Computed density of states near the Fermi level and maximum atomic spin moment of crystals that contain tellurium

We calculate the density of states near the Fermi level and maximum atomic spin moment of 20 crystals that contain tellurium with WC, using FLEUR, and collect the results below. The crystal structures come from an earlier relaxation with PBEsol. We take the mean atomic mass from the formula. It is not a calculation result.

| crystal | mean atomic mass (u) | DOS within 0.2 eV of the Fermi level (states/eV per atom) | max. spin moment of an atom (μB) |
|---|---|---|---|
| Eu2TeS (P4/mmm) | 115.90 | 1.787 | 6.75 |
| SmSbTe (P4/nmm) | 133.24 | 2.691 | 5.46 |
| RbSmTe2 (R-3m) | 122.76 | 2.081 | 5.42 |
| MnTe (wurtzite) | 91.27 | 0.649 | 4.33 |
| MnTe (zinc blende) | 91.27 | 0.607 | 4.30 |
| MnTe (NiAs type) | 91.27 | 0.364 | 3.74 |
| MnCr3Te4 (P2/m) | 90.17 | 0.619 | 3.63 |
| NdTlTe2 (R-3m) | 150.95 | 4.043 | 3.22 |
| CsNdTe2 (R-3m) | 133.09 | 4.012 | 3.21 |
| RbNdTe2 (R-3m) | 121.23 | 3.996 | 3.21 |
| KNdTe2 (R-3m) | 109.63 | 3.986 | 3.21 |
| Mn2Te3 (R-3c) | 98.54 | 0.743 | 2.76 |
| Cr2Te3 (R-3) | 97.36 | 0.286 | 2.67 |
| MnCoTe2 (Pmma) | 92.27 | 0.862 | 2.58 |
| FeTe (rock salt) | 91.72 | 2.259 | 2.53 |
| Sr2CoTeO6 (I4/m) | 45.78 | 0.572 | 2.51 |
| Pr2TeO2 (P-3m1) | 88.28 | 3.435 | 1.92 |
| VCuTeSe (Pmm2) | 80.26 | 0.448 | 1.85 |
| TiMoTe4 (P4/mmm) | 109.04 | 1.126 | 1.27 |
| NaNiTe2 (C2/c) | 84.22 | 0.719 | 0.25 |

The density of states near the Fermi level ranges from 0.286 states/eV per atom for Cr2Te3 up to 4.043 states/eV per atom for NdTlTe2. The density of states near the Fermi level and the mean atomic mass mostly increase together across the table. Compare Pr2TeO2 and Mn2Te3. The density of states near the Fermi level of Pr2TeO2 is higher, 3.435 states/eV per atom against 0.743 states/eV per atom, yet its mean atomic mass of 88.28 u is lower than the 98.54 u of Mn2Te3. The density of states near the Fermi level increases step by step along KNdTe2 3.986 states/eV per atom, RbNdTe2 3.996 states/eV per atom, CsNdTe2 4.012 states/eV per atom, where only one element moves down its group. For the 4 crystals that contain neodymium, the density of states near the Fermi level averages 4.009 states/eV per atom. The rest average 1.203 states/eV per atom.